The table lists the band gap and surface energy of 7 films that contain oxygen, calculated with LDA in VASP 6.6.1.

```
crystal,crystal structure,film,band gap (eV),surface energy (J/m²)
MgZnO2(010),Cmmm,15.4 Å,0.00,3.5
ZrO2(100),Pca2_1,5.2 Å,3.67,1.6
ScInO3(0001),R-3,4.7 Å,2.14,1.5
MnMoO4(001),P2/c,4.7 Å,0.00,1.3
Sr3Ca2O5(010),C2/m,3.5 Å,2.12,1.2
HfO2(110),rutile,6.8 Å,3.90,1.1
RbLiO(11-20),P6_3/mmc,6.8 Å,1.16,0.6
```

MgZnO2(010) has the highest surface energy in the table, 3.5 J/m². RbLiO(11-20) has the lowest surface energy, 0.6 J/m². In this table, band gap and surface energy show no clear relation.